# Overview of formation energies for crystals that contain gallium

This page gives calculated formation energies for 14 crystals that contain gallium. The calculations were done in VASP 6.6.1 at the RPA@r2SCAN level. We relaxed the structures with HSE06 first and then ran the calculations on them. Keep in mind that the mean atomic mass is worked out from the formula alone.

| crystal | structure | formation energy (eV/atom) | mean atomic mass (u) |
|---|---|---|---|
| GaBN2 | R3m | -0.54 | 27 |
| AgGaS2 | P3m1 | -0.57 | 60 |
| AlGaAsP | Pmm2 | -0.59 | 51 |
| GaCuS2 | R-3m | -0.60 | 49 |
| GaHO2 | R-3m | -0.74 | 26 |
| AlGaAg2S4 | P3m1 | -0.77 | 55 |
| Ga3AlN4 | Amm2 | -0.82 | 37 |
| GaAlN2 | Cmmm | -1.07 | 31 |
| GaBiSeO6 | P312 | -1.28 | 50 |
| GaAgO2 | P6_3/mmc | -1.44 | 52 |
| LaGaAu2O4 | C2/m | -1.65 | 83 |
| Al2GaInCu4O8 | C2/m | -1.88 | 39 |
| Al2GaBiO6 | R3 | -2.43 | 43 |
| YGaO3 | cubic perovskite | -2.78 | 41 |

For these crystals, knowing the mean atomic mass tells you little about the formation energy.